The table lists the mean nearest-neighbour distance, minimum optical phonon frequency and maximum zone-centre phonon frequency without LO shift of 14 crystals of space group P-6m2, calculated with MACE-MPA-0 in MACE. The mean atomic mass is not a calculated result. It follows directly from the formula.

```
crystal    mean atomic mass (u)  mean nearest-neighbour distance (Å)  min. optical phonon at Γ (cm⁻¹)  max. phonon at Γ, no LO shift (cm⁻¹)
TbSnAs                   117.52                                 2.95                             14.6                                 153.8
La4P2Te3                 111.15                                 3.12                           -110.3                                 169.7
La4P2Se3                  94.94                                 2.97                            -71.1                                 209.4
InSb2P3                   75.21                                 2.67                             57.4                                 222.4
Co3Pd                     70.80                                 2.49                             93.3                                 245.4
Co6RuW                    79.81                                 2.51                            112.4                                 251.7
La4P2S3                   79.31                                 2.87                            -30.0                                 328.0
La4P2O3                   73.95                                 2.57                            -73.6                                 445.5
VRuN2                     45.01                                 2.08                            132.7                                 506.2
TaMoC2                    75.23                                 2.22                            140.2                                 587.4
ZrTiN2                    41.78                                 2.21                            190.1                                 593.9
SrPt2PbO6                 78.10                                 2.19                           -144.2                                 598.4
ZrW4C5                    88.66                                 2.20                             69.2                                 628.9
Y2AgAuO4                  68.33                                 2.12                             38.7                                 636.2
```

Of all entries, Y2AgAuO4 has the highest maximum zone-centre phonon frequency without LO shift (636.2 cm⁻¹) and TbSnAs the lowest maximum zone-centre phonon frequency without LO shift (153.8 cm⁻¹). There is a tendency for the mean nearest-neighbour distance to be smaller when the maximum zone-centre phonon frequency without LO shift is higher. ZrW4C5 and VRuN2 go against this tendency. ZrW4C5 has the higher maximum zone-centre phonon frequency without LO shift (628.9 cm⁻¹ against 506.2 cm⁻¹), yet its mean nearest-neighbour distance is larger: 2.20 Å against 2.08 Å. For the 3 entries that contain oxygen, the mean maximum zone-centre phonon frequency without LO shift comes to 560.0 cm⁻¹. The other entries average 354.3 cm⁻¹. The maximum zone-centre phonon frequency without LO shift decreases at every step of the series La4P2O3 445.5 cm⁻¹, La4P2S3 328.0 cm⁻¹, La4P2Se3 209.4 cm⁻¹, La4P2Te3 169.7 cm⁻¹, where only one element changes down a group. Negative values in the phonon table mark imaginary frequencies. Such a frequency shows that the structure, as given, is not stable.